Values of density and volume per atom in crystals of space group Cmmm

The table covers 12 crystals of space group Cmmm. Their density and volume per atom were obtained from calculations with PET-OMat-S in UPET 0.3.1. Unlike the other columns, the mean atomic mass does not come from the calculations but from the formula.

| crystal | density (g/cm³) | volume per atom (Å³) | mean atomic mass (u) |
|---|---|---|---|
| Sc2AlInN4 | 5.347 | 11.17 | 36.0 |
| ZnPt3O6 | 10.705 | 11.58 | 74.7 |
| Fe7NiPt8 | 16.012 | 13.03 | 125.6 |
| MnFe2Ni2Pt3 | 13.457 | 13.41 | 108.7 |
| YNbO4 | 4.980 | 13.66 | 41.0 |
| TaWSi4 | 9.293 | 14.21 | 79.5 |
| NbMo3 | 9.663 | 16.36 | 95.2 |
| YNiSi3 | 4.700 | 16.38 | 46.4 |
| Ag3Pt | 12.562 | 17.14 | 129.7 |
| Mn2Hg2N | 9.517 | 18.32 | 105.0 |
| Zr2InCdNi | 7.780 | 19.99 | 93.7 |
| MnNiCl4 | 3.351 | 21.10 | 42.6 |

Of all entries, the density is highest for Fe7NiPt8, at 16.012 g/cm³, and lowest for MnNiCl4, at 3.351 g/cm³. Crystals with a higher mean atomic mass tend to have a higher density as well.

YNiSi3 and Sc2AlInN4 do not follow this: YNiSi3 has the higher mean atomic mass (46.4 u against 36.0 u), but its density is lower (4.700 g/cm³ against 5.347 g/cm³). Volume per atom: 16.38 Å³ for YNiSi3, 11.17 Å³ for Sc2AlInN4. This difference is large enough that YNiSi3 is less dense even though its atoms are heavier. Averaged over the 4 crystals that contain platinum, the density is 13.184 g/cm³, against 6.829 g/cm³ for the rest.